Table of distance to the site's neighbours and change in volume per atom for point defects in crystals that contain gallium

These are my r2SCAN results from the unnamed code for 6 point defects in crystals that contain gallium, listing the distance to the site's neighbours and change in volume per atom of each.

| crystal | crystal structure | defect | mean distance to neighbours (Å) | change in volume (%) |
|---|---|---|---|---|
| GaCuSe2 | I-42d | 25% Pt | 2.464 | 1.5 |
| Ga2O3 | C2/m | Ta-doped, cell of 40 atoms | 1.954 | 1.8 |
| LuYGa2O6 | Imm2 | 16.7% Cl | 2.617 | 23.1 |
| Ga6PN5 | Cm | 10% C | 1.935 | 0.3 |
| ThGa2 | I4_1/amd | 25% In, +1.6% biaxial strain in the (001) plane | 2.565 | 4.4 |
| GaAlN2 | P3m1 | 8.33% Zn | 2.022 | 0.6 |

Crystals with a larger change in volume per atom mostly have a larger distance to the site's neighbours as well, though not in every case. It doesn't hold for every pair. For Ta-doped Ga2O3 I get a change in volume per atom of 1.8 % and a distance to the site's neighbours of 1.954 Å, for GaCuSe2 with 25% Pt a change in volume per atom of 1.5 % and a distance to the site's neighbours of 2.464 Å, so Ta-doped Ga2O3 has the larger change in volume per atom but its distance to the site's neighbours is smaller. LuYGa2O6 with 16.7% Cl has the largest change in volume per atom in the table at 23.1 %, and Ga6PN5 with 10% C has the smallest change in volume per atom at 0.3 %.